**Calculated net spin moments per atom of crystals of space group Pmm2**

Calculated values of the net spin moments per atom for 11 crystals of space group Pmm2 are summarized below. The calculations used SCAN as implemented in VASP 6.6.1. Relaxation of the crystal structures had been carried out earlier, with PBEsol. The mean atomic mass needs no calculation, since it follows from the chemical formula alone.

| crystal | net moment per atom (μB) | mean atomic mass (u) |
|---|---|---|
| MnFe2Ni2Pt3 | 1.66 | 108.66 |
| Fe2Ni3Pt3 | 1.28 | 109.13 |
| Fe2Ni2PdPt3 | 1.26 | 115.09 |
| Fe2Ni2AuPt3 | 1.22 | 126.41 |
| Fe4TeSe3 | 1.16 | 73.49 |
| FeNi6Pt | 0.96 | 75.39 |
| KTiSeO | 0.25 | 45.48 |
| MnFeCoPt | 0.20 | 91.20 |
| Al8Co3Cu3Pt2 | 0.14 | 60.84 |
| Al8Co3NiCu3Pt | 0.13 | 52.32 |
| ZrTiTa2O8 | 0.09 | 52.42 |

The net spin moment per atom ranges from 0.09 μB for ZrTiTa2O8 to 1.66 μB for MnFe2Ni2Pt3. As a rule, though not without exceptions, the crystals with the higher mean atomic masses also show the larger net spin moments per atom. An example that departs from the trend is Fe2Ni2AuPt3. Its mean atomic mass of 126.41 u lies above the 108.66 u of MnFe2Ni2Pt3, yet its net spin moment per atom is smaller: 1.22 μB against 1.66 μB. The 7 crystals that contain iron have a mean net spin moment per atom of 1.11 μB, the others one of 0.15 μB.